Outward shift of the neighbours and defect formation energy for a set of point defects in crystals that contain nitrogen

The table lists the outward shift of the neighbours and defect formation energy of 7 point defects in crystals that contain nitrogen, calculated with SevenNet-l3i5+D3(BJ) in SevenNet 0.13.0.

| crystal | crystal structure | defect | mean outward shift of neighbours (Å) | defect formation energy (eV) |
|---|---|---|---|---|
| Sc2Al2InN5 | R3m | Al-on-In antisite, cell of 40 atoms | -0.147 | -2.8 |
| SiGeN2O | Cm | Si-on-Ge antisite, cell of 30 atoms | -0.103 | -2.7 |
| Zr2N2O | P2_1/m | O vacancy, cell of 39 atoms | -0.058 | 4.0 |
| Ge3N4 | P6_3/m | Ge vacancy, cell of 27 atoms | 0.026 | 9.0 |
| Al5GaN6 | P31m | Ga-on-Al antisite (site 1 of 2), cell of 36 atoms | 0.051 | 1.9 |
| ScGaInN3 | Imm2 | Sc vacancy, −2.4% biaxial strain in the (001) plane, cell of 29 atoms | 0.055 | 9.4 |
| YSc2In2N5 | R-3m | N vacancy (next to 6 Sc), cell of 29 atoms | 0.147 | 4.2 |

A larger outward shift of the neighbours is mostly accompanied by a higher defect formation energy. The Ga-on-Al antisite in Al5GaN6 deviates from this trend: its outward shift of the neighbours (0.051 Å) exceeds that of the O vacancy in Zr2N2O (-0.058 Å), yet its defect formation energy (1.9 eV) is lower than that of the O vacancy in Zr2N2O (4.0 eV). The largest outward shift of the neighbours is found for the N vacancy in YSc2In2N5, the smallest outward shift of the neighbours for the Al-on-In antisite in Sc2Al2InN5.